This table holds lattice parameter a, lattice parameter b and density for 8 crystals of space group I2_12_12_1 that contain sulfur. The values come from r2SCAN calculations in VASP 6.6.1.

| crystal | a (Å) | b (Å) | density (g/cm³) |
|---|---|---|---|
| InAgTeS | 6.082 | 6.3232 | 5.487 |
| InAgSeS | 5.926 | 6.0888 | 5.287 |
| InCuSeS | 5.653 | 5.6615 | 5.262 |
| GaAgSeS | 5.758 | 5.9811 | 5.197 |
| Cd2SeS | 6.011 | 6.0114 | 5.141 |
| AlAgSeS | 5.757 | 5.9527 | 4.484 |
| GeSeS | 5.707 | 5.9150 | 3.887 |
| TiSeS | 5.646 | 5.7314 | 3.170 |

- The density tends to be higher where the lattice parameter a is larger.
- One exception: Cd2SeS has a larger lattice parameter a than InCuSeS (6.011 Å against 5.653 Å), while its density is lower (5.141 g/cm³ against 5.262 g/cm³).
- The 3 crystals that contain indium have a mean density of 5.345 g/cm³, the others one of 4.376 g/cm³.